**Computed density of states near the Fermi level and work function for a set of films with (111) faces**

For each of 7 films with (111) faces, the workflow calculated the density of states near the Fermi level and work function with PBE, using Quantum ESPRESSO. The results are collected in the following table.

```
crystal       crystal structure                              film  DOS within 0.2 eV of the Fermi level (states/eV per atom)  work function (eV)
Ta9Nb2(111)                   –           10 Å, Nb at the surface                                                       1.21                 3.7
ScBe3B2(111)                  –           11 Å, Sc at the surface                                                       0.39                 3.8
Nb(111)                       –           10 Å, Nb at the surface                                                       1.33                 3.8
Mo(111)                     bcc                             7.3 Å                                                       0.98                 4.1
AlGaAu(111)                   –            7 Å, Al at the surface                                                       0.41                 4.2
Sn3H(111)                     –  12 Å, H-capped, H at the surface                                                       0.03                 4.6
Ru(111)                     fcc                            13.2 Å                                                       1.34                 5.0
```

The highest density of states near the Fermi level in this set belongs to Ru(111) (1.34 states/eV per atom), and the lowest density of states near the Fermi level belongs to Sn3H(111) (0.03 states/eV per atom). In this table, density of states near the Fermi level and work function show no clear relation to each other. The crystals Nb(111) and Ru(111) have nearly the same density of states near the Fermi level (1.33 states/eV per atom and 1.34 states/eV per atom) but clearly different values of work function, 3.8 eV and 5.0 eV respectively.